Comparison of Young's modulus and minimum optical phonon frequency across crystals that contain germanium

Calculations with PBE in CP2K gave the Young's modulus and minimum optical phonon frequency of the 11 crystals that contain germanium shown below.

```
crystal             Young's modulus (GPa)  min. optical phonon at Γ (cm⁻¹)
GeSiC2 (P-4m2)                      388.9                              286
Ni3Ge (Cu3Au type)                  217.6                              167
LuCo2SiGe (I4mm)                    207.3                              133
Ni3PtSiGe3 (Pm)                     157.7                               90
TiVGe2 (Pmm2)                       142.9                               81
SiGe (Pmma)                         134.9                              100
Ge3C (R3m)                          129.8                               83
CoNi2Ge6 (I4/mmm)                    93.1                               80
SiGe7Sn2 (R3m)                       88.7                               36
CuAgGeS3 (Cm)                        59.8                               41
Ti2GeO6 (C2)                         32.5                               83
```

The highest Young's modulus in the table belongs to GeSiC2 (388.9 GPa), the lowest to Ti2GeO6 (32.5 GPa). Crystals with a higher minimum optical phonon frequency tend to have a higher Young's modulus as well. The trend does not hold for Ti2GeO6 against CoNi2Ge6. Although Ti2GeO6 has a higher minimum optical phonon frequency, 83 cm⁻¹ compared with 80 cm⁻¹, its Young's modulus of 32.5 GPa is lower than the 93.1 GPa of CoNi2Ge6.